The table lists minimum direct gap and formation energy for 7 crystals that contain sodium. All values were calculated at the PBE level with CP2K 2026.2.

```
crystal            minimum direct gap (eV)  formation energy (eV/atom)
Na3YZnSe4 (P-43m)                    1.602                     -0.9641
Na2AuBr2Cl (P3m1)                    1.167                     -1.0761
KNa2SbI6 (P4/m)                      0.461                     -0.9253
Na2BrF (P4/mmm)                      4.436                     -1.9876
NaBiO2 (P2_1/m)                      1.774                     -1.2048
NaGaO2 (Pna2_1)                      2.800                     -1.8390
NaGe2BiP4 (I-4)                      0.537                      0.0191
```

The highest formation energy in the table belongs to NaGe2BiP4, at 0.0191 eV/atom. The lowest belongs to Na2BrF, at -1.9876 eV/atom. Crystals with a larger minimum direct gap mostly have a lower formation energy. The tendency does not hold for Na3YZnSe4 compared with Na2AuBr2Cl. Na3YZnSe4 has the larger minimum direct gap, 1.602 eV against 1.167 eV. Its formation energy of -0.9641 eV/atom is still higher than the -1.0761 eV/atom of Na2AuBr2Cl.